Table of gap between filled and empty levels and maximum atomic spin moment for point defects in crystals that contain silicon

Using PBEsol in CP2K, we calculate the gap between filled and empty levels and maximum atomic spin moment for each of 6 point defects in crystals that contain silicon. The table shows the values. The crystal structures come from an earlier relaxation with PBE.

```json
[
  {"crystal": "TiSi2O6", "crystal structure": "C222", "defect": "Bi-doped, cell of 36 atoms", "gap between filled and empty levels (eV)": 0.5, "max. spin moment of an atom (μB)": 0.191},
  {"crystal": "Si3N4", "crystal structure": "P6_3/m", "defect": "S-doped, cell of 28 atoms", "gap between filled and empty levels (eV)": 0.4, "max. spin moment of an atom (μB)": 0.372},
  {"crystal": "MgSiN2", "crystal structure": "Pna2_1", "defect": "Mg vacancy, cell of 31 atoms", "gap between filled and empty levels (eV)": 0.0, "max. spin moment of an atom (μB)": 0.466},
  {"crystal": "TaInSi2O8", "crystal structure": "I-4m2", "defect": "Pb-doped, cell of 48 atoms", "gap between filled and empty levels (eV)": 0.1, "max. spin moment of an atom (μB)": 0.584},
  {"crystal": "SiGeSnN4", "crystal structure": "Pm", "defect": "Sn vacancy (site 1 of 2), cell of 27 atoms", "gap between filled and empty levels (eV)": 0.0, "max. spin moment of an atom (μB)": 0.869},
  {"crystal": "SnSiO4", "crystal structure": "C222_1", "defect": "Si vacancy, cell of 23 atoms", "gap between filled and empty levels (eV)": 1.1, "max. spin moment of an atom (μB)": 1.065}
]
```

Sorting by maximum atomic spin moment leaves the gap between filled and empty levels without a clear pattern. The 3 crystals that contain oxygen have a mean gap between filled and empty levels of 0.6 eV, the others one of 0.1 eV.